## Density and effective hole mass across crystals of space group R3m that contain carbon

The table below lists density and effective hole mass for 12 crystals of space group R3m that contain carbon. All values are calculated, using PBEsol in VASP.

| crystal | density (g/cm³) | hole mass (mₑ) |
|---|---|---|
| Si7GeC8 | 3.6 | 0.62 |
| TiSi3C4 | 3.4 | 0.73 |
| Si6SnC7 | 4.0 | 0.61 |
| HfSi3C4 | 5.6 | 0.68 |
| TiSi6C7 | 3.3 | 0.81 |
| SnC | 6.8 | 0.21 |
| VInGeC | 5.6 | 1.27 |
| AgCNO | 4.3 | 1.20 |
| ZrSi3C4 | 3.9 | 0.70 |
| VTlGeC | 7.2 | 1.21 |
| ZrSi4C5 | 3.8 | 0.33 |
| Si6GeC7 | 3.7 | 0.62 |

There is no clear trend between effective hole mass and density in these crystals. For effective hole mass, VInGeC is at the top with 1.27 mₑ. SnC is at the bottom with 0.21 mₑ. The 8 crystals that contain silicon have a mean effective hole mass of 0.64 mₑ. The others average 0.97 mₑ.